Computed values of band gap and electron affinity for sheets that contain tellurium

Listed here are 10 sheets that contain tellurium together with their band gap and electron affinity, each calculated with r2SCAN+rVV10 in VASP. The crystal structures were relaxed beforehand with r2SCAN+D3(BJ).

```
crystal	form	band gap (eV)	electron affinity (eV)
Bi2Te2S	2 layers	0.872	4.6
InTeI	single layer	1.650	4.4
CrSiTe3	2 layers	0.658	4.6
Ga2In4TeSe5	single layer	1.501	4.3
ThTe3	single layer	1.063	4.8
ThTe2I2	3 layers	1.224	4.4
Bi2Te3	2 layers	0.882	4.4
CdMoTeO6	2 layers	3.414	4.9
HgPbTe2	single layer	0.729	4.7
CrGeTe3	2 layers	0.611	4.6
```

Within this set, the band gap shows no evident dependence on the electron affinity. The largest electron affinity in the table belongs to CdMoTeO6, at 4.9 eV. The smallest belongs to Ga2In4TeSe5, at 4.3 eV.